## A table of density and mean nearest-neighbour distance for crystals that contain aluminium

The table lists the density and mean nearest-neighbour distance of 9 crystals that contain aluminium, calculated with r2SCAN in VASP. The column for mean atomic mass follows from the formula of each crystal and does not depend on the calculations.

| crystal | density (g/cm³) | mean nearest-neighbour distance (Å) | mean atomic mass (u) |
|---|---|---|---|
| AlAgPt2F12 (P-1) | 5.978 | 1.895 | 47 |
| AlGaIn2N4 (I-42m) | 6.059 | 1.979 | 48 |
| Ti2AlCu (P2_1/m) | 5.089 | 2.624 | 47 |
| GaAlSb2 (C222) | 6.012 | 2.813 | 85 |
| Al8CoNi4Ag (P2/m) | 5.436 | 2.415 | 44 |
| Al4CoNi (I422) | 4.559 | 2.438 | 38 |
| Mg2Sc3AlO8 (R-3m) | 3.534 | 1.988 | 24 |
| Al4In6As2P7N (Pm) | 4.278 | 2.377 | 59 |
| AlAu (P4/nmm) | 11.108 | 2.565 | 112 |

The density ranges from 3.534 g/cm³ for Mg2Sc3AlO8 to 11.108 g/cm³ for AlAu. Crystals with a higher mean atomic mass mostly have a higher density as well. Al4In6As2P7N goes against this tendency: its mean atomic mass is higher than that of Al8CoNi4Ag (59 u against 44 u), yet its density is lower (4.278 g/cm³ against 5.436 g/cm³). Density is the mean atomic mass divided by the volume per atom. For Al4In6As2P7N the volume per atom is 22.85 Å³, against 13.47 Å³ for Al8CoNi4Ag, and this outweighs the heavier atoms of Al4In6As2P7N, which is therefore the less dense crystal.